Listed below are 9 crystals of space group C222_1 that contain oxygen together with their lattice parameter c, maximum zone-centre phonon frequency without LO shift and minimum optical phonon frequency. All values were obtained from MACE-MPA-0 calculations performed in MACE 0.3.16.

```
crystal	c (Å)	max. phonon at Γ, no LO shift (cm⁻¹)	min. optical phonon at Γ (cm⁻¹)
Na2MgSiO4	7.05	908.3	57
TaAl3O7	6.41	971.6	-252
SiCO4	6.33	1184.5	84
Na2HgSiO4	7.03	826.2	34
SnSiO4	7.61	990.0	53
NaLiAl2O4	6.75	839.6	87
Na2CdSiO4	7.10	877.2	46
Na2ZnSiO4	7.10	909.5	44
Sc3TaO7	7.12	921.2	-87
```

These data do not suggest a clear dependence of the minimum optical phonon frequency on the lattice parameter c. SnSiO4 shows the largest lattice parameter c in the set, 7.61 Å, while SiCO4 shows the smallest, 6.33 Å.

A negative value in the phonon frequency column represents an imaginary frequency. Its presence shows that the structure is not stable in this form. Whether all of these crystals can be made is beyond what such calculations show, and some of them exist only on paper.